In MACE 0.3.16, with MACE-MPA-0+D3(BJ), the distance to the site's neighbours and substitution energy were calculated for 10 chlorine-doped crystals that contain sulfur, and the table reports the results.

```
crystal     crystal structure                      defect  mean distance to neighbours (Å)  substitution energy (eV)
W4SeS7                   P3m1  Cl-doped, cell of 48 atoms                             2.49                      0.59
Ga2SeS                    R3m  Cl-doped, cell of 32 atoms                             2.49                      0.17
W2Mo2SeS7                P3m1  Cl-doped, cell of 48 atoms                             2.52                      0.11
MoSeS                   P-6m2  Cl-doped, cell of 36 atoms                             2.52                      0.14
W3MoSe5S3                P3m1  Cl-doped, cell of 36 atoms                             2.52                      0.14
ZnS                       R3m  Cl-doped, cell of 24 atoms                             2.54                      0.22
Zn6TeSe3S2                 Pm  Cl-doped, cell of 24 atoms                             2.61                      0.09
ZrHf2S6                 P-3m1  Cl-doped, cell of 36 atoms                             2.66                     -0.72
Sn2SeS3                  Imm2  Cl-doped, cell of 24 atoms                             2.78                     -0.83
SbSBr                    Pnma  Cl-doped, cell of 24 atoms                             2.79                     -0.17
```

Of the entries, 3 contain tungsten, and their mean distance to the site's neighbours is 2.51 Å, compared with 2.63 Å for the remaining crystals. In general, a higher substitution energy goes with a smaller distance to the site's neighbours in this table. With a substitution energy of 0.22 eV, Cl-doped ZnS exceeds Cl-doped W2Mo2SeS7 (0.11 eV) in this respect, yet the distance to the site's neighbours of Cl-doped ZnS, 2.54 Å, is larger than that of Cl-doped W2Mo2SeS7, 2.52 Å.

The defects are neutral, and their energies are for atoms exchanged with the pure elements.